## Calculated Young's modulus, bulk modulus and elastic constant C44 of crystals that contain potassium

This section reports calculated Young's modulus, bulk modulus and elastic constant C44 for 12 crystals that contain potassium. All values were obtained with MACE-MPA-0+D3(BJ) as implemented in MACE 0.3.16.

```
crystal    structure  Young's modulus (GPa)  bulk modulus (GPa)  C44 (GPa)
KYSi2O6        I-42m                    391               228.2      222.1
KLaHfSnO6     P4/mmm                    226               164.9       75.2
KScTi2O6      P4/mmm                    186               188.2       35.2
KLaAu4O8         I-4                     94                90.4       37.6
KYS2            R-3m                     74                46.2       31.1
KSbS2           R-3m                     55                43.3       27.6
KTiCuN2        P-4m2                     50                84.7        0.9
KF         rock salt                     46                31.0       13.5
K2Hg2SbP       P-6m2                     40                28.8       13.8
K2Hg2SbAs      P-6m2                     39                27.3       13.4
K4IrO4          I4/m                     37                37.0        5.1
K4NiPtH4      P4/mmm                     23                17.4        6.9
```

No crystal in the table exceeds the Young's modulus of KYSi2O6, which is 391 GPa, and none falls below that of K4NiPtH4, which is 23 GPa. There is a general tendency for the Young's modulus to be higher in crystals with a higher bulk modulus.

One departure from the trend concerns K4IrO4 and K2Hg2SbP. With a bulk modulus of 37.0 GPa, K4IrO4 lies above K2Hg2SbP at 28.8 GPa, but its Young's modulus, 37 GPa, is lower than that of K2Hg2SbP, 40 GPa. The mean Young's modulus is 187 GPa for the 5 crystals that contain oxygen and 47 GPa for all other crystals in the table.